Calculated work function, surface energy and density of states near the Fermi level of films that contain aluminium

This table contains calculated work function, surface energy and density of states near the Fermi level for 12 films that contain aluminium. Method: PBEsol. Program: ABINIT 10.8.3.

```
crystal         crystal structure    film  work function (eV)  surface energy (J/m²)  DOS within 0.2 eV of the Fermi level (states/eV per atom)
AlW2(001)                    Fmmm   6.5 Å                 5.7                   3.92                                                      1.190
TiAlRu2(110)              Heusler   8.5 Å                 4.7                   2.57                                                      0.694
Ti2AlMo(110)              Heusler   8.9 Å                 4.5                   2.25                                                      1.025
TiAl2(001)               I4_1/amd  12.1 Å                 4.3                   1.76                                                      0.474
Sc2Al(10-10)             P6_3/mmc   8.4 Å                 3.7                   1.58                                                      1.006
Sc3Al(111)             Cu3Au type  10.1 Å                 3.8                   1.40                                                      1.543
Al4Ag3(100)                  C2/m  17.2 Å                 4.2                   1.17                                                      0.407
Al5Ag2(11-20)                R-3m   7.2 Å                 4.1                   1.10                                                      0.347
AlAg(11-20)                  R-3m   8.7 Å                 4.4                   1.05                                                      0.418
MgAl2(0001)             CdI2 type   7.2 Å                 4.1                   1.04                                                      0.603
LiAl(110)                   Fd-3m  11.2 Å                 4.1                   0.82                                                      0.238
Ba3Al2Si2(010)               Immm   5.0 Å                 2.1                   0.66                                                      1.019
```

Across the table, the work function ranges from 2.1 eV for Ba3Al2Si2(010) to 5.7 eV for AlW2(001). A larger work function mostly goes with a higher surface energy in this set. An exception is AlAg(11-20): its work function is larger than that of Sc2Al(10-10) (4.4 eV against 3.7 eV), but its surface energy is lower (1.05 J/m² against 1.58 J/m²).